## Calculated mean nearest-neighbour distance and elastic constant C44 for crystals of space group R3m that contain oxygen

The table lists the mean nearest-neighbour distance and elastic constant C44 of 9 crystals of space group R3m that contain oxygen, calculated with MACE-MPA-0 in MACE.

```
crystal     mean nearest-neighbour distance (Å)  C44 (GPa)
BaSrHf6O12                                2.144        6.6
CdCuO2                                    2.041       11.5
ZrTiSnPbO6                                2.044        6.9
SrMgSO                                    2.506       13.6
Al2CO                                     1.937       73.0
TiSbO3                                    2.017       29.1
SrNb3O6                                   2.159        8.1
MgCo4O5                                   1.997       38.6
Zn6CdO7                                   2.012       28.6
```

Of the crystals listed, SrMgSO has the largest mean nearest-neighbour distance, at 2.506 Å, and Al2CO the smallest, at 1.937 Å. A larger mean nearest-neighbour distance mostly goes with a lower elastic constant C44. SrMgSO runs against this: its mean nearest-neighbour distance is larger than that of ZrTiSnPbO6 (2.506 Å against 2.044 Å), yet its elastic constant C44 is higher (13.6 GPa against 6.9 GPa).

Whether each of these crystals can be made is not settled by such calculations. Some of them exist only on paper.